Calculated volume per atom, elastic constant C44 and Young's modulus of crystals that contain phosphorus

The table lists the volume per atom, elastic constant C44 and Young's modulus of 10 crystals that contain phosphorus, as calculated with PET-OMAD-S+D3(BJ) in UPET.

| crystal | structure | volume per atom (Å³) | C44 (GPa) | Young's modulus (GPa) |
|---|---|---|---|---|
| GaAlP2 | R3m | 19.8 | 38.14 | 112.3 |
| In2SbP | P3m1 | 28.8 | 15.50 | 52.8 |
| AlGa3P4 | P-43m | 19.7 | 58.87 | 113.9 |
| AlIn2P3 | P3m1 | 23.0 | 28.46 | 86.0 |
| Al3SbP2 | P3m1 | 22.4 | 31.06 | 85.6 |
| Al5As2P3 | I-4m2 | 20.8 | 51.85 | 100.8 |
| MgCdPI | P3m1 | 28.8 | 2.68 | 25.0 |
| AlB3P4 | P-43m | 13.4 | 107.00 | 220.3 |
| In5SbP4 | R3m | 26.2 | 12.18 | 53.8 |
| Al3In5P4N4 | P3m1 | 17.8 | 30.53 | 93.9 |

As a general tendency, the elastic constant C44 is higher where the Young's modulus is higher. The tendency does not hold for every pair. For GaAlP2, the Young's modulus is higher than for Al5As2P3 (112.3 GPa and 100.8 GPa), but the elastic constant C44 is lower (38.14 GPa and 51.85 GPa). Among the crystals listed, 7 contain aluminium. Their mean Young's modulus is 116.1 GPa, compared with 43.9 GPa for the rest.